# Work function and density of states near the Fermi level for films with (100) faces

For 9 films with (100) faces, the table gives the work function and density of states near the Fermi level, as calculated with PBE in CP2K. All structures were first relaxed with PBEsol.

```
crystal        crystal structure    film  work function (eV)  DOS within 0.2 eV of the Fermi level (states/eV per atom)
HfVNiSi2(100)              I-4m2   3.7 Å               3.976                                                       0.99
K2Au3(100)                  Immm   9.7 Å               2.967                                                       0.17
HfWTe8(100)                 P422   6.5 Å               4.553                                                       0.74
NbAl2Ru(100)               I-4m2   5.9 Å               4.508                                                       0.58
TiPtSi2(100)              Pmn2_1   6.0 Å               4.643                                                       0.62
TiSiGe(100)                 C2/c   6.4 Å               4.389                                                       0.63
WMo2(100)                   Fmmm   6.3 Å               3.968                                                       1.22
Ga5W2(100)                P4/mbm   9.1 Å               4.412                                                       0.49
Pd4SiGe(100)                C2/m  13.2 Å               4.382                                                       0.28
```

The highest density of states near the Fermi level belongs to WMo2(100), at 1.22 states/eV per atom. The lowest belongs to K2Au3(100), at 0.17 states/eV per atom. No clear link between density of states near the Fermi level and work function is visible here.